### Crystals of three elements: calculated effective hole mass, effective electron mass and minimum direct gap

Using VASP with PBE+D3, we calculated the effective hole mass, effective electron mass and minimum direct gap of 9 crystals of three elements, and the results are collected in the table. Structures used here were relaxed beforehand with PBE.

```
crystal   structure  hole mass (mₑ)  electron mass (mₑ)  minimum direct gap (eV)
ZnSiN2          R3m             0.5                0.20                     0.59
In2Ge2O7       C2/m             1.3                0.22                     1.74
CaPbO2         Pmma             0.4                0.26                     1.54
SnSiO4       Pmn2_1             1.6                0.28                     1.73
CdSeO4         Cmcm             1.7                0.35                     2.01
Si3Ge3N8         Pm             1.3                0.36                     3.01
Hg2SnF6       P-31m             0.9                0.39                     1.11
Hg4PbS5        Imm2             1.7                0.54                     0.84
SiCO4        C222_1             2.0                0.56                     6.37
```

Values of effective electron mass range from 0.20 mₑ for ZnSiN2 up to 0.56 mₑ for SiCO4. Effective electron mass and effective hole mass tend to rise together here: where the effective electron mass is larger, the effective hole mass is usually larger too. For Hg2SnF6 (effective electron mass 0.39 mₑ, effective hole mass 0.9 mₑ) and SnSiO4 (effective electron mass 0.28 mₑ, effective hole mass 1.6 mₑ), the tendency fails: the larger effective electron mass belongs to Hg2SnF6, yet its effective hole mass is smaller.